**Calculated mean nearest-neighbour distance and minimum direct gap for crystals that contain indium**

The table below gives the mean nearest-neighbour distance and minimum direct gap of 7 crystals that contain indium, calculated with PBEsol in VASP 6.6.1.

| crystal | structure | mean nearest-neighbour distance (Å) | minimum direct gap (eV) |
|---|---|---|---|
| In2BrCl | R-3m | 3.16 | 0.89 |
| AlGa2InAs4 | R3m | 2.47 | 0.20 |
| Ga5InAs6 | Pmm2 | 2.47 | 0.15 |
| LiInS2 | Pna2_1 | 2.43 | 2.24 |
| Sc2InN3 | Immm | 2.23 | 1.57 |
| TaInO4 | I4_1/amd | 2.01 | 2.87 |
| YV2InO8 | I-4 | 1.82 | 2.04 |

The minimum direct gap ranges from 0.15 eV for Ga5InAs6 up to 2.87 eV for TaInO4. Taken as a whole, the table suggests that a smaller minimum direct gap usually accompanies a larger mean nearest-neighbour distance. One departure from the trend involves In2BrCl and Ga5InAs6. The mean nearest-neighbour distance is 3.16 Å for In2BrCl and 2.47 Å for Ga5InAs6, whereas the minimum direct gap is 0.89 eV and 0.15 eV respectively, so the minimum direct gap of In2BrCl is larger despite its larger mean nearest-neighbour distance.